# A table of crystals of four elements and their mean nearest-neighbour distance and formation energy

Below are calculated mean nearest-neighbour distance and formation energy for 12 crystals of four elements. The calculations used MS2 and ran in GPAW 26.7.0. Unlike the other values, the mean atomic mass is fixed by the formula alone. Calculations like these cannot tell whether every one of these crystals can actually be made. Some exist only on paper.

| crystal | structure | mean nearest-neighbour distance (Å) | formation energy (eV/atom) | mean atomic mass (u) |
|---|---|---|---|---|
| Na2TiWO6 | R3 | 1.9617 | -2.4287 | 37.37 |
| InCuNF | P3m1 | 2.0129 | -0.3458 | 52.84 |
| GaB3Sb2P2 | Cmm2 | 2.1385 | 0.1560 | 50.95 |
| Al2InAsP2 | P3m1 | 2.4297 | -0.5230 | 50.94 |
| AlGaSbP | P3m1 | 2.4538 | -0.2548 | 62.36 |
| Zr3Al3NiCu2 | P-62m | 2.5659 | -0.5543 | 60.04 |
| Al2InSb2As | P3m1 | 2.5906 | -0.2535 | 81.20 |
| Zr3Al3Cu2Pt | P-62m | 2.6065 | -0.6859 | 75.20 |
| Zr3Al3Cu2Pd | P-62m | 2.6077 | -0.6049 | 65.35 |
| CaMgAsCl | Pmm2 | 2.6409 | -1.3288 | 43.69 |
| LaCeTa2S2 | P4mm | 2.7517 | -0.7663 | 117.51 |
| Na2InAgP2 | P-4m2 | 2.7635 | -0.2688 | 55.10 |

Knowing the mean nearest-neighbour distance of a crystal in this table tells you little about its formation energy. Group the crystals by whether they contain antimony. The 3 that do have a mean formation energy of -0.1174 eV/atom. The others have -0.8341 eV/atom.